### Degrees of spin polarisation near the Fermi level of crystals of three elements

For 15 crystals of three elements we calculated degrees of spin polarisation near the Fermi level with PBE, using FLEUR MaX-R8.1, and collected the results in the table. The geometries were taken from an earlier relaxation with PBEsol. The mean atomic mass is not a result of the calculations. It follows directly from the formula.

| crystal | structure | mean atomic mass (u) | degree of spin polarisation (%) |
|---|---|---|---|
| VW2N3 | Immm | 76.8 | 33 |
| CrNiF4 | Cmmm | 31.1 | 50 |
| GaCoRe2 | Heusler | 125.3 | 48 |
| ZrTiN2 | P-6m2 | 41.8 | 24 |
| Fe3PdN | Pm-3m | 57.6 | 58 |
| Fe2AsBr | P-6m2 | 66.6 | 50 |
| Co2NiPt | P4/mmm | 92.9 | 64 |
| FeCoNi2 | Pmm2 | 58.0 | 55 |
| Nb2VN3 | Immm | 46.5 | 20 |
| NbVO4 | Cmmm | 34.6 | 83 |
| CrMoC2 | R-3m | 43.0 | 28 |
| Fe2CoNi2 | R-3m | 57.6 | 51 |
| TaVTe4 | P2/m | 123.7 | 13 |
| MnFe3Co2 | P4/mmm | 56.7 | 4 |
| SrFeO2 | P4/mmm | 43.9 | 60 |

NbVO4 tops the table in degree of spin polarisation near the Fermi level with 83 %, while MnFe3Co2 comes last with 4 %. In this table, the degree of spin polarisation near the Fermi level and the mean atomic mass are not related in any clear way.